All values of distance to the site's neighbours and change in volume per atom in this table come from PET-OMat-S calculations performed with UPET 0.3.1 on 8 point defects in crystals that contain nitrogen.

```
crystal    crystal structure                     defect  mean distance to neighbours (Å)  change in volume (%)
InN                 wurtzite  P-doped, cell of 36 atoms                           2.4580                   3.0
Zr2HfN3                P-6m2                    16.7% W                           2.2346                  −1.1
Ga6PN5                    Cm                      10% C                           1.9507                   0.4
Sc5GaN6                P-3m1                    4.17% C                           2.1905                   0.4
MoN                 P6_3/mmc  K-doped, cell of 32 atoms                           2.3732                   2.2
Sc3GaN4               P4/mmm                   12.5% Si                           2.4499                  13.7
NaGe2N3               Cmc2_1  O-doped, cell of 36 atoms                           1.8689                   0.0
Ta2Mo2CN3               P3m1                    12.5% W                           2.2004                   0.2
```

- Of all entries, O-doped NaGe2N3 has the smallest distance to the site's neighbours at 1.8689 Å, whereas P-doped InN reaches 2.4580 Å, the largest distance to the site's neighbours listed.
- There is a general tendency for the change in volume per atom to be larger where the distance to the site's neighbours is larger.
- One deviation concerns Zr2HfN3 with 16.7% W and Ga6PN5 with 10% C, where the distance to the site's neighbours is larger for Zr2HfN3 with 16.7% W (2.2346 Å, compared with 1.9507 Å for Ga6PN5 with 10% C) but the change in volume per atom of Zr2HfN3 with 16.7% W (−1.1 %) is smaller than that of Ga6PN5 with 10% C (0.4 %).
- Despite nearly equal distance to the site's neighbours (2.4580 Å for P-doped InN, 2.4499 Å for Sc3GaN4 with 12.5% Si), these two crystals differ clearly in change in volume per atom (3.0 % and 13.7 %).